Table of films with (010) faces that contain antimony with mean nearest-neighbour distance, ionisation energy and surface energy

The numbers below are calculated, not measured: mean nearest-neighbour distance, ionisation energy and surface energy for 9 films with (010) faces that contain antimony, obtained with PBEsol in the unnamed code.

| crystal | crystal structure | film | mean nearest-neighbour distance (Å) | ionisation energy (eV) | surface energy (J/m²) |
|---|---|---|---|---|---|
| Sb4Te3Se3(010) | C2/m | 4.2 Å | 2.638 | 5.070 | 0.23 |
| AlIn2SbP2(010) | Imm2 | 10.6 Å | 2.517 | 4.649 | 0.66 |
| SrCaCd4Sb4(010) | C2/m | 9.4 Å | 2.904 | 4.055 | 0.53 |
| GeSnSb2Te5(010) | Cm | 12.2 Å | 2.840 | 4.525 | 0.23 |
| Ga3In3Sb2As4(010) | Cm | 12.8 Å | 2.535 | 4.590 | 0.56 |
| AgSbSe(010) | Pnma | 4.3 Å | 2.528 | 4.961 | 0.32 |
| Al2GaBSb2As2(010) | Cm | 10.0 Å | 2.310 | 5.069 | 0.63 |
| Ga3InSbAs3(010) | Cm | 10.4 Å | 2.491 | 4.837 | 0.55 |
| Al2Ga3InSb6(010) | Cm | 13.1 Å | 2.659 | 4.616 | 0.59 |

Of all the entries, SrCaCd4Sb4(010) has the lowest ionisation energy (4.055 eV), while Sb4Te3Se3(010) has the highest (5.070 eV). Looking down the columns, crystals with a larger mean nearest-neighbour distance usually show a lower ionisation energy. For Sb4Te3Se3(010) and AlIn2SbP2(010), the mean nearest-neighbour distance is 2.638 Å and 2.517 Å, and the ionisation energy is 5.070 eV and 4.649 eV. Here the crystal with the larger mean nearest-neighbour distance has the higher ionisation energy, against the tendency.